We compute the density and elastic constant C44 of 10 crystals of four elements with PET-OMat-S, using UPET 0.3.1, and collect the results in the table.

| crystal | structure | density (g/cm³) | C44 (GPa) |
|---|---|---|---|
| ZrTiMoN3 | P3m1 | 7.244 | 169.9 |
| CoCu2SiTe4 | I-42m | 5.716 | 24.0 |
| In3BSbP3 | P3m1 | 4.819 | 23.2 |
| ScInB2O6 | R-3 | 4.350 | 65.6 |
| Cu2Au2SnSb | I4mm | 11.149 | 28.0 |
| FeCoSiGe | P4mm | 7.752 | 19.0 |
| TiTaAl2Co4 | P4/mmm | 8.498 | 93.5 |
| Zr2NbCN2 | I4mm | 7.248 | 122.7 |
| AlGa2In3As6 | P3m1 | 4.986 | 25.3 |
| Al2InB2N5 | R3m | 4.444 | 90.3 |

At 169.9 GPa, the elastic constant C44 of ZrTiMoN3 exceeds that of every other crystal here, and at 19.0 GPa, the elastic constant C44 of FeCoSiGe falls below all the rest. Sorting by the density leaves the elastic constant C44 without any clear pattern. The mean elastic constant C44 reaches 127.6 GPa among the 3 crystals that contain nitrogen and 39.8 GPa among the rest.